**Electron affinity, minimum direct gap and ionisation energy of films with (100) faces**

Here 13 films with (100) faces are set side by side by their electron affinity, minimum direct gap and ionisation energy. Every value was computed with HSE06@PBE using GPAW. All values refer to crystal structures that were relaxed beforehand with PBEsol.

| crystal | crystal structure | film | electron affinity (eV) | minimum direct gap (eV) | ionisation energy (eV) |
|---|---|---|---|---|---|
| Te8Se(100) | C2 | 7.4 Å | 3.857 | 1.3 | 5.071 |
| Cd2PbS3(100) | Imm2 | 4.2 Å | 2.780 | 3.4 | 6.169 |
| Zn2CdTe3(100) | I-4m2 | 6.6 Å | 3.439 | 2.4 | 5.609 |
| GaNO4(100) | I-4 | 4.5 Å | 3.957 | 5.4 | 9.202 |
| Si3Ge(100) | Pmn2_1 | 11.6 Å, H-capped | 3.349 | 1.6 | 4.917 |
| SrCa2F6(100) | I4/mmm | 3.9 Å | 1.063 | 7.9 | 9.003 |
| CsSrBr3(100) | Pnma | 4.2 Å | 2.099 | 4.9 | 6.974 |
| Zn5Te2S3(100) | C2 | 17.8 Å | 3.948 | 2.0 | 5.987 |
| SnO2(100) | P4_2/mnm | 7.2 Å | 6.213 | 3.3 | 9.165 |
| Sr2CN2Cl2(100) | C2/m | 9.5 Å | 1.015 | 4.5 | 5.473 |
| GeO2(100) | rutile | 17.7 Å | 6.056 | 3.6 | 9.703 |
| HfO2(100) | rutile | 4.8 Å | 2.882 | 6.2 | 8.884 |
| CsInSe3(100) | P2_1/c | 8.0 Å | 2.563 | 2.8 | 5.316 |

- As a rule, crystals with a higher ionisation energy here also have a larger minimum direct gap, though the pattern is not without exceptions.
- The trend does not always hold. GeO2(100) has a higher ionisation energy than HfO2(100) (9.703 eV against 8.884 eV), yet its minimum direct gap is smaller: 3.6 eV compared with 6.2 eV.
- The largest minimum direct gap in the table belongs to SrCa2F6(100), at 7.9 eV, while Te8Se(100) sits at the other end with 1.3 eV.